Computed ionisation energy, minimum direct gap and electron affinity for films with (010) faces

The table lists the ionisation energy, minimum direct gap and electron affinity of 7 films with (010) faces, calculated with PBE+D4 in VASP. The structures used here had been relaxed with PBE in a previous step.

| crystal | crystal structure | film | ionisation energy (eV) | minimum direct gap (eV) | electron affinity (eV) |
|---|---|---|---|---|---|
| Ag2O3(010) | Fdd2 | 12.9 Å | 6.636 | 0.3 | 6.425 |
| Au2S3(010) | Fdd2 | 10.8 Å | 5.187 | 0.3 | 4.885 |
| AlGaIn2N4(010) | Cm | 8.4 Å | 5.341 | 0.8 | 4.549 |
| Ga3As2P(010) | Imm2 | 18.0 Å | 4.968 | 1.0 | 4.008 |
| AlBN2(010) | – | 10 Å, Al at the surface | 5.230 | 2.2 | 3.112 |
| Mg2ZnO3(010) | Immm | 8.6 Å | 5.027 | 2.4 | 2.651 |
| LaBO3(010) | P2_1/m | 10.3 Å | 6.408 | 3.8 | 2.611 |

Crystals with a larger minimum direct gap mostly have a smaller electron affinity. Averaged over the 3 crystals that contain oxygen, the minimum direct gap is 2.2 eV, compared with 1.1 eV for the rest.